### Summary of distance to the site's neighbours and maximum gap near the Fermi level across arsenic-doped crystals

Below are 14 arsenic-doped crystals with their distance to the site's neighbours and maximum gap near the Fermi level. All values were calculated with r2SCAN+D3(BJ) in VASP 6.6.1.

```
crystal    crystal structure                      defect  mean distance to neighbours (Å)  max. gap near the Fermi level (eV)
GaSe                     R3m  As-doped, cell of 28 atoms                             2.41                                 1.0
W2Mo2Se7S                 Pm  As-doped, cell of 24 atoms                             2.51                                 0.7
MoSeS                  P-3m1  As-doped, cell of 36 atoms                             2.52                                 0.3
WMo3S8                  Pmm2  As-doped, cell of 24 atoms                             2.52                                 0.6
WTeSe                 P6_3mc  As-doped, cell of 24 atoms                             2.52                                 0.6
W4TeSe4S3               P3m1  As-doped, cell of 36 atoms                             2.52                                 0.2
W2SeS3                    Cm  As-doped, cell of 36 atoms                             2.53                                 1.0
PtSnS4                  C2/m  As-doped, cell of 36 atoms                             2.54                                 0.5
Zr3Se4S2               P-3m1  As-doped, cell of 36 atoms                             2.66                                 0.3
Sn3Se4S2               P-3m1  As-doped, cell of 36 atoms                             2.68                                 0.2
BiI                     C2/m  As-doped, cell of 24 atoms                             2.78                                 1.0
Bi2Te3                  R-3m  As-doped, cell of 35 atoms                             2.82                                 0.6
SbI3                     R-3  As-doped, cell of 32 atoms                             2.88                                 2.2
Sb2Te2Se                 P-1  As-doped, cell of 30 atoms                             2.94                                 0.2
```

The distance to the site's neighbours is largest for As-doped Sb2Te2Se, at 2.94 Å, and smallest for As-doped GaSe, at 2.41 Å. Comparing maximum gap near the Fermi level with distance to the site's neighbours across these crystals, I find no recognisable pattern. If you take the 5 crystals that contain tungsten, their mean distance to the site's neighbours comes to 2.52 Å, against 2.69 Å for the remainder.